Crystals that contain zinc: calculated elastic constant C12, minimum optical phonon frequency and Poisson's ratio

We calculate the elastic constant C12, minimum optical phonon frequency and Poisson's ratio of 12 crystals that contain zinc with MACE-MPA-0+D3(BJ), using MACE 0.3.16, and collect the results in the table below.

```
crystal      structure  C12 (GPa)  min. optical phonon at Γ (cm⁻¹)  Poisson's ratio
ZnHg4Te5         I-4m2       22.0                             18.0           0.3506
ZnCd4TeSe4         R3m       35.3                             20.1           0.3741
ZnHg2Te2S         P3m1       39.8                             14.7           0.4043
ZnSe3C            R-3c       46.4                            -30.7           0.3542
Sr3ZnO4          Pm-3m       46.8                           -220.3           0.2323
ZnAl4As4Se         R3m       61.8                             45.4           0.3213
Zn4Si3GeAs8        P-4       64.9                             61.1           0.3265
Mg3Zn2CdO6        P3m1      101.0                             41.3           0.3590
MgZnIn4O8        F-43m      110.3                             71.9           0.3231
Zn2AlGa3O8        R-3m      130.0                            120.5           0.3090
Zn3CdO4           R-3m      134.8                             79.4           0.3442
ZnCdSn2O6           R3      136.1                            109.4           0.3629
```

Of all entries, Zn2AlGa3O8 shows the highest minimum optical phonon frequency (120.5 cm⁻¹) and Sr3ZnO4 the lowest (-220.3 cm⁻¹). You can see a tendency for the elastic constant C12 to be higher where the minimum optical phonon frequency is higher. ZnHg4Te5 and Sr3ZnO4 go against the tendency. The minimum optical phonon frequency of ZnHg4Te5 is higher (18.0 cm⁻¹, compared with -220.3 cm⁻¹), and still its elastic constant C12 is lower: 22.0 GPa compared with 46.8 GPa. The table reports imaginary phonon frequencies with a minus sign. When a mode has an imaginary frequency, the structure is not stable as given.